## Niobium-doped crystals: density of states near the Fermi level and change in volume per atom

Here we have 15 niobium-doped crystals, and the table gives their density of states near the Fermi level and change in volume per atom as we calculate them with PBEsol in VASP 6.6.1.

| crystal | crystal structure | defect | DOS within 0.4 eV of the Fermi level (states/eV per atom) | change in volume (%) |
|---|---|---|---|---|
| TaRu | R-3m | Nb-doped, cell of 32 atoms | 1.1 | −0.1 |
| TaCo3 | Cu3Au type | Nb-doped, cell of 32 atoms | 1.1 | 0.0 |
| Ta5Si3 | P6_3/mcm | Nb-doped, cell of 32 atoms | 0.6 | 0.0 |
| Ti7TaSi8 | Pmmm | Nb-doped, cell of 32 atoms | 0.6 | 0.6 |
| TiNiSi2 | P4/mmm | Nb-doped, cell of 32 atoms | 0.5 | 0.7 |
| IrO2 | Pa-3 | Nb-doped, cell of 24 atoms | 0.5 | 1.3 |
| Ti2CrN3 | P-3m1 | Nb-doped, cell of 24 atoms | 0.5 | 2.4 |
| ZrPt3Si4 | Pm | Nb-doped, −3% biaxial strain in the (001) plane, cell of 32 atoms | 0.4 | −0.6 |
| Zr2TiN3 | P-3m1 | Nb-doped, cell of 24 atoms | 0.3 | 0.8 |
| Ta3WC2 | P3m1 | Nb-doped, cell of 24 atoms | 0.3 | 0.1 |
| ZrN | rock salt | Nb-doped, cell of 32 atoms | 0.3 | −0.7 |
| ZrTi3Si8 | Cm | Nb-doped, cell of 24 atoms | 0.3 | 0.5 |
| TaSi2 | P6_422 | Nb-doped, cell of 27 atoms | 0.3 | 0.0 |
| HfTi3Be4Si4 | P2/m | Nb-doped, cell of 24 atoms | 0.3 | 0.4 |
| Hf3C2N | I4/mmm | Nb-doped, cell of 30 atoms | 0.2 | −0.6 |

Nb-doped Ti2CrN3 has the largest change in volume per atom in the table, 2.4 %, and Nb-doped ZrN has the smallest, −0.7 %. In this table, change in volume per atom and density of states near the Fermi level don't track each other in any clear way. Group the 6 crystals that contain titanium together, and their mean change in volume per atom comes to 0.9 %. The rest come to −0.1 %.